The formation energy, density, band gap and effective electron mass of 14 crystals that contain arsenic were calculated with r2SCAN by means of VASP. The values are reported in the table below.

| crystal | structure | formation energy (eV/atom) | density (g/cm³) | band gap (eV) | electron mass (mₑ) |
|---|---|---|---|---|---|
| K4ZnAs2 | R-3m | −0.5896 | 2.4 | 1.128 | 0.26 |
| Al8As5P3 | P2 | −0.6717 | 3.2 | 1.741 | 0.31 |
| Li7NbAs4 | C2/c | −0.8458 | 3.3 | 1.670 | 0.94 |
| Al4SbAsP2 | I-42m | −0.5484 | 3.3 | 1.227 | 0.28 |
| K2SnBiAsS6 | P3 | −0.7398 | 3.7 | 1.469 | 0.61 |
| Al5GaSb5As | Pmm2 | −0.2970 | 4.4 | 1.034 | 0.17 |
| Sc2In2As3F3 | C2 | −1.8870 | 4.5 | 0.525 | 0.22 |
| Ga2In2AsP3 | Pm | −0.3820 | 4.7 | 0.651 | 0.08 |
| AlIn5As2P4 | Pmm2 | −0.4232 | 4.7 | 0.998 | 0.08 |
| Al2In4SbAs3P2 | P1 | −0.4191 | 4.8 | 0.757 | 0.10 |
| ZnSiSbAs | C2 | −0.1169 | 4.9 | 0.667 | 0.10 |
| AlGa4Sb2As3 | Cm | −0.3664 | 5.1 | 0.683 | 0.05 |
| Ag3AsSe4 | Pmn2_1 | −0.1133 | 5.9 | 0.317 | 0.11 |
| KHf2AsO6 | Amm2 | −2.8429 | 6.8 | 3.791 | 1.25 |

In general, a larger effective electron mass is accompanied by a larger band gap, although the relation is not strict. An exception is provided by Sc2In2As3F3 and AlIn5As2P4. The effective electron mass is larger for Sc2In2As3F3, at 0.22 mₑ compared with 0.08 mₑ, yet the band gap of Sc2In2As3F3 is smaller, at 0.525 eV compared with 0.998 eV. A further exception is provided by Ag3AsSe4 and AlGa4Sb2As3. The larger effective electron mass is found for Ag3AsSe4 (0.11 mₑ against 0.05 mₑ), yet its band gap of 0.317 eV is smaller than the 0.683 eV obtained for AlGa4Sb2As3. Averaged over the 3 crystals that contain potassium, the band gap amounts to 2.129 eV. For the rest of the table the corresponding mean is 0.934 eV.